**Calculated maximum atomic spin moment and maximum gap near the Fermi level of point defects in crystals that contain silicon**

Using r2SCAN in VASP, we obtained the maximum atomic spin moment and maximum gap near the Fermi level of 6 point defects in crystals that contain silicon. The table shows them. Before these calculations, all structures had been relaxed with PBE.

| crystal | crystal structure | defect | max. spin moment of an atom (μB) | max. gap near the Fermi level (eV) |
|---|---|---|---|---|
| RuSi | P2_13 | Si-on-Ru antisite, cell of 32 atoms | 0.00 | 0.231 |
| Si2GeN4 | Pm | S-doped, cell of 28 atoms | 0.25 | 1.356 |
| Si3N4 | P31c | N interstitial, cell of 29 atoms | 0.39 | 2.571 |
| SiGeO4 | P2/c | Ge vacancy, cell of 23 atoms | 0.53 | 2.756 |
| SiO2 | P6_322 | Si vacancy, cell of 35 atoms | 0.85 | 4.407 |
| MgSiO3 | R32 | Mg vacancy, cell of 39 atoms | 0.34 | 5.040 |

In most cases, a larger maximum gap near the Fermi level goes with a larger maximum atomic spin moment. The Mg vacancy in MgSiO3 and the Ge vacancy in SiGeO4 go against this trend. The maximum gap near the Fermi level of the Mg vacancy in MgSiO3 is larger (5.040 eV against 2.756 eV). Yet its maximum atomic spin moment is smaller: 0.34 μB against 0.53 μB. The largest maximum gap near the Fermi level in the table belongs to the Mg vacancy in MgSiO3 (5.040 eV). The smallest maximum gap near the Fermi level belongs to the Si-on-Ru antisite in RuSi (0.231 eV). The 3 crystals that contain oxygen have a mean maximum gap near the Fermi level of 4.068 eV. The others have a mean of 1.386 eV.